The following table gives calculated values for the minimum optical phonon frequency, shear modulus and transverse speed of sound of 10 crystals that contain manganese. All values come from MACE-MPA-0 calculations performed in MACE.

| crystal | structure | min. optical phonon at Γ (cm⁻¹) | shear modulus (GPa) | transverse speed of sound (km/s) |
|---|---|---|---|---|
| MnFePdPt | Pmmm | 105.9 | 72 | 2.457 |
| MnNi9PtRu | P4mm | 86.3 | 94 | 3.027 |
| Mn3Cu5Ag2 | P4/mmm | 55.2 | 31 | 1.935 |
| MnCoNi5Os | Pmm2 | 122.3 | 103 | 3.124 |
| Mn2CdFe4Sn | R-3m | 73.0 | 40 | 2.165 |
| MnZn5O6 | Cm | 85.6 | 36 | 2.615 |
| MnNi2Pt | Pmmm | 106.1 | 81 | 2.621 |
| Mn2FeCo3Ni6 | Pmm2 | 106.2 | 97 | 3.378 |
| NbMnP2 | P-3m1 | 180.6 | 92 | 3.889 |
| MnFe2Ni5Pd4 | Pmm2 | 85.8 | 81 | 2.936 |

A higher minimum optical phonon frequency is usually accompanied by a higher transverse speed of sound in this table. An exception is MnFePdPt compared with MnFe2Ni5Pd4. Its minimum optical phonon frequency is higher: 105.9 cm⁻¹ versus 85.8 cm⁻¹. Its transverse speed of sound is lower: 2.457 km/s versus 2.936 km/s. Similarly, whereas MnNi2Pt has a higher minimum optical phonon frequency than MnNi9PtRu (106.1 cm⁻¹ and 86.3 cm⁻¹ respectively), the transverse speed of sound of MnNi2Pt is lower than that of MnNi9PtRu, with values of 2.621 km/s and 3.027 km/s. The minimum optical phonon frequency is highest for NbMnP2, with 180.6 cm⁻¹, and lowest for Mn3Cu5Ag2, with 55.2 cm⁻¹.